## Crystals that contain carbon: density, volume per atom, shear modulus and minimum direct gap

Below are optB88-vdW results for 8 crystals that contain carbon. The calculations were run in VASP and give the density, volume per atom, shear modulus and minimum direct gap of each crystal.

```
crystal            density (g/cm³)  volume per atom (Å³)  shear modulus (GPa)  minimum direct gap (eV)
SiC (wurtzite)                 3.2                 10.51               188.24                      4.1
GeCO4 (I-4)                    3.7                 11.13                36.38                      4.7
HfC (zinc blende)              9.9                 15.97                29.70                      0.3
CO2 (Cmce)                     1.8                 13.63                 6.32                      7.0
CO2 (Pa-3)                     1.8                 13.62                 6.14                      6.7
CO2 (rutile)                   1.8                 13.71                 4.52                      6.9
Se2C (rutile)                  3.1                 30.06                 1.95                      2.1
CS2 (rutile)                   1.6                 25.98                 1.77                      2.7
```

There is an inverse tendency between volume per atom and shear modulus. Crystals with a larger volume per atom mostly show a lower shear modulus. HfC and CO2 (Pa-3) run against this trend. HfC has the larger volume per atom (15.97 Å³ against 13.62 Å³). Yet its shear modulus is higher, at 29.70 GPa against 6.14 GPa. Of all crystals listed, SiC has the highest shear modulus (188.24 GPa). CS2 has the lowest shear modulus (1.77 GPa).